I calculated the volume per atom, maximum zone-centre phonon frequency without LO shift and minimum optical phonon frequency of 10 crystals that contain oxygen with PET-OMat-S, using UPET 0.3.1, and the values are collected below.

| crystal | structure | volume per atom (Å³) | max. phonon at Γ, no LO shift (cm⁻¹) | min. optical phonon at Γ (cm⁻¹) |
|---|---|---|---|---|
| Gd2SeO2 | P-3m1 | 18.305 | 416 | 98 |
| Ta3VO10 | Pmm2 | 12.465 | 883 | -450 |
| W3MoO12 | P4 | 14.188 | 1005 | -136 |
| Y3CrO6 | P-62m | 17.206 | 582 | -169 |
| AlRuBi2O6 | Pmm2 | 12.243 | 659 | -96 |
| Cr3MoO8 | Pm | 11.607 | 656 | -31 |
| Ga2NiO4 | I4/mmm | 10.840 | 747 | -289 |
| LaBi2ClO4 | P4/mmm | 18.397 | 518 | 44 |
| PbO2 | rutile | 14.850 | 572 | -119 |
| ZrSiO4 | Cmmm | 10.529 | 816 | 140 |

Crystals with a larger volume per atom mostly have a lower maximum zone-centre phonon frequency without LO shift. W3MoO12 and Cr3MoO8 go against this. W3MoO12 has the larger volume per atom of the two (14.188 Å³ against 11.607 Å³), but its maximum zone-centre phonon frequency without LO shift of 1005 cm⁻¹ is higher than the 656 cm⁻¹ of Cr3MoO8. The maximum zone-centre phonon frequency without LO shift ranges from 416 cm⁻¹ for Gd2SeO2 to 1005 cm⁻¹ for W3MoO12.

In the table, a negative phonon frequency stands for an imaginary one. Where one appears, the structure is not stable in this form.